**Crystals of space group Pnma: formation energy, volume per atom and density**

We calculated the formation energy, volume per atom and density of 11 crystals of space group Pnma with PET-OMat-S, using UPET 0.3.1. The table collects the results. The mean atomic mass is not a calculated result. It follows from the formula.

```
crystal	formation energy (eV/atom)	volume per atom (Å³)	density (g/cm³)	mean atomic mass (u)
SrBr2	-2.288	36.4	3.76	82.5
CsSnBr3	-1.371	39.5	4.13	98.3
NaLiTe	-1.012	24.8	3.52	52.5
ZrTe	-0.886	24.7	7.37	109.4
TiRuSi	-0.812	14.6	6.73	59.0
Ca2Ge	-0.614	28.3	2.99	50.9
AlNi	-0.562	12.2	5.82	42.8
RhGe	-0.533	15.5	9.39	87.8
NiB	-0.225	8.0	7.17	34.8
FeAs	-0.199	13.4	8.12	65.4
Mn3C	-0.168	9.2	7.99	44.2
```

The volume per atom ranges from 8.0 Å³ for NiB up to 39.5 Å³ for CsSnBr3. Crystals with a larger volume per atom mostly have a lower formation energy. Compare Ca2Ge and ZrTe. The volume per atom of Ca2Ge is larger, 28.3 Å³ against 24.7 Å³, but its formation energy is higher: -0.614 eV/atom against -0.886 eV/atom.